I ran r2SCAN calculations in VASP for 12 crystals of four elements, and the table collects the resulting net spin moments per atom. All structures used here come from an earlier relaxation with PBE+U. Keep in mind that the average atomic mass is simply worked out from the formula and involves no calculation of the crystal.

```
crystal,structure,net moment per atom (μB),mean atomic mass (u)
NaCrOF3,P2_1,0.333,25
RbCoP3O9,P-6c2,0.000,27
K2MgCoF6,P4/mmm,0.000,28
RbKMn2F10,Pmc2_1,0.429,30
MnNiAs2O6,C2/c,0.500,36
CsMn2InF10,Pmma,0.571,39
NbV3Ag2O8,Cc,0.000,42
Ba2Sr2Ni3F14,P-62m,0.095,42
VZn4BiO8,C2/m,0.007,46
Sr3CoSb2O9,Immm,0.000,47
V2AgAuO4,Ama2,0.000,59
Ta2FePb3O9,Cm,0.267,79
```

Averaged over the 3 entries that contain manganese, the net spin moment per atom is 0.500 μB, compared with 0.078 μB for the remaining ones. The net spin moment per atom does not say much about the mean atomic mass here. The two do not follow any clear pattern.